**Computed substitution energy and density of states near the Fermi level of carbon-doped crystals**

The table lists substitution energy and density of states near the Fermi level for 14 carbon-doped crystals, all calculated with r2SCAN in VASP.

```
crystal    crystal structure                     defect  substitution energy (eV)  DOS within 0.4 eV of the Fermi level (states/eV per atom)
Zr4Hf3N7                C2/m  C-doped, cell of 28 atoms                     1.401                                                      0.297
PdTeSe                  P3m1  C-doped, cell of 27 atoms                     4.614                                                      0.426
Zr4O                   Pm-3m  C-doped, cell of 35 atoms                     3.994                                                      0.755
BaIr2B2               I4/mmm  C-doped, cell of 25 atoms                     1.765                                                      0.276
YSc3B8                P6/mmm  C-doped, cell of 24 atoms                     0.535                                                      0.269
TaWMoP3                 P3m1  C-doped, cell of 24 atoms                     1.739                                                      0.373
MgB2                  P6/mmm  C-doped, cell of 72 atoms                     0.050                                                      0.205
NiWP                   P-62m  C-doped, cell of 27 atoms                     2.504                                                      0.520
Zr2InN              P6_3/mmc  C-doped, cell of 32 atoms                     1.335                                                      0.388
Nb3B2                 P4/mbm  C-doped, cell of 30 atoms                     0.925                                                      0.281
Ba3NaN              P6_3/mmc  C-doped, cell of 30 atoms                     2.779                                                      0.695
WN                   WC type  C-doped, cell of 36 atoms                    -0.568                                                      0.480
Zr2HfTiN2               Amm2  C-doped, cell of 24 atoms                     1.817                                                      0.478
V5S4                    I4/m  C-doped, cell of 27 atoms                     2.171                                                      0.597
```

As a rule, though with exceptions, the density of states near the Fermi level is higher in crystals whose substitution energy is higher. Not every pair follows the tendency. The substitution energy of C-doped BaIr2B2 is higher than that of C-doped WN (1.765 eV versus -0.568 eV), while its density of states near the Fermi level of 0.276 states/eV per atom is lower than the 0.480 states/eV per atom of C-doped WN.

A further pair goes against the trend as well. Compared with C-doped V5S4, C-doped PdTeSe has the higher substitution energy, 4.614 eV against 2.171 eV, but its density of states near the Fermi level, at 0.426 states/eV per atom, is lower than the 0.597 states/eV per atom of C-doped V5S4. Of all entries, C-doped PdTeSe comes out with the highest substitution energy (4.614 eV) and C-doped WN with the lowest substitution energy (-0.568 eV). Among the 4 crystals that contain boron, the mean substitution energy comes to 0.819 eV, while the others have a mean of 2.179 eV. Neutral defects throughout, and the energies assume atoms are exchanged with the pure elements.